The table lists minimum direct gap and mean nearest-neighbour distance for 10 crystals of space group C2/c that contain oxygen. All values were calculated with PBEsol in VASP.

```
crystal,minimum direct gap (eV),mean nearest-neighbour distance (Å)
VAg3O4,1.10,1.8986
Ba2HgO3,1.31,2.3204
Ba2CdO3,2.10,2.2973
Ba2ZnO3,2.90,2.1962
Zn2Te3O8,3.23,1.9394
ZnSi2SnO6,3.26,1.7147
TiSi2O6,3.50,1.6522
LaTaO4,4.13,1.9895
HfSiO4,4.33,1.7253
LaB3O6,5.03,1.4817
```

Crystals with a larger mean nearest-neighbour distance mostly have a smaller minimum direct gap. Ba2ZnO3 and VAg3O4 go against this. The mean nearest-neighbour distance of Ba2ZnO3 is larger, 2.1962 Å against 1.8986 Å. Yet its minimum direct gap is larger, 2.90 eV against 1.10 eV.